# Sheets that contain germanium: band gap and ionisation energy

Here we give calculated band gap and ionisation energy for 7 sheets that contain germanium. All values come from r2SCAN+D3(BJ) runs in the unnamed code.

| crystal | form | band gap (eV) | ionisation energy (eV) |
|---|---|---|---|
| GeAsSe | single layer | 2.3 | 5.924 |
| GeSnS4 | 2 layers | 1.6 | 6.102 |
| GeSbTe3 | 2 layers | 0.7 | 4.876 |
| Ge3As2P | single layer | 1.9 | 5.657 |
| InGeTe3 | 2 layers | 1.1 | 5.507 |
| TiGeTe6 | 2 layers | 0.5 | 4.890 |
| GeBiTe3 | 3 layers | 0.8 | 5.141 |

Of all entries, GeSnS4 has the highest ionisation energy, at 6.102 eV, and GeSbTe3 the lowest, at 4.876 eV. As the ionisation energy rises, the band gap mostly rises too, though not in every case. GeSnS4 runs against this trend: its ionisation energy is higher than that of GeAsSe (6.102 eV against 5.924 eV), yet its band gap, at 1.6 eV, is smaller than the 2.3 eV of GeAsSe. Mean ionisation energy: 5.104 eV for the 4 crystals that contain tellurium, 5.894 eV for the others.